Calculated formation energy, elastic constant C44 and Debye temperature of crystals of four elements

Here are the formation energy, elastic constant C44 and Debye temperature I calculated for 16 crystals of four elements, using SevenNet-l3i5 as implemented in SevenNet 0.13.0.

```
crystal             formation energy (eV/atom)  C44 (GPa)  elastic Debye temperature (K)
ZrHfSiC (R3m)                            -0.83       90.1                         416.86
TiWCN (R3m)                              -0.67       89.5                         447.48
ScAl2InO6 (R3)                           -2.69       87.2                         650.02
BaSrHf2O6 (Fm-3m)                        -3.37       84.8                         481.31
HfTiCrN3 (P3m1)                          -1.27       80.6                         424.61
AlGa4InN6 (P3m1)                         -0.52       70.9                         551.39
Mg2TiGeO6 (R3)                           -2.52       69.7                         659.44
Sc2TiAlO6 (P4/mmm)                       -2.74       69.7                         678.93
Na2TaNbO6 (P4/mmm)                       -2.51       66.8                         605.93
MgZnIn4O8 (F-43m)                        -1.70       66.6                         428.07
CoNiCuIr (P3m1)                           0.06       43.9                         314.58
Zn2Fe3Co3C2 (P4mm)                       -0.06       32.2                         395.87
AlInCu2Te4 (I-4)                         -0.32       26.8                         201.63
TiVMnFe (P4mm)                           -0.36       24.4                         336.92
GePbSeS (P4/mmm)                         -0.29       17.7                         245.81
CoHgAsBr (P3m1)                          -0.04        3.7                         116.70
```

No crystal in the table has a Debye temperature above that of Sc2TiAlO6, which is 678.93 K, or below that of CoHgAsBr, which is 116.70 K. The Debye temperature tends to move opposite to the formation energy, in the sense that crystals whose formation energy is higher mostly have a lower Debye temperature. AlGa4InN6 and HfTiCrN3 go against the trend. With a formation energy of -0.52 eV/atom, AlGa4InN6 lies above HfTiCrN3 at -1.27 eV/atom, while its Debye temperature is higher, at 551.39 K against 424.61 K. A further case is Mg2TiGeO6 set against BaSrHf2O6. Even though the formation energy of Mg2TiGeO6 (-2.52 eV/atom) is higher than that of BaSrHf2O6 (-3.37 eV/atom), its Debye temperature is higher, at 659.44 K compared with 481.31 K for BaSrHf2O6. The mean Debye temperature is 583.95 K for the 6 crystals that contain oxygen and 345.19 K for all the others.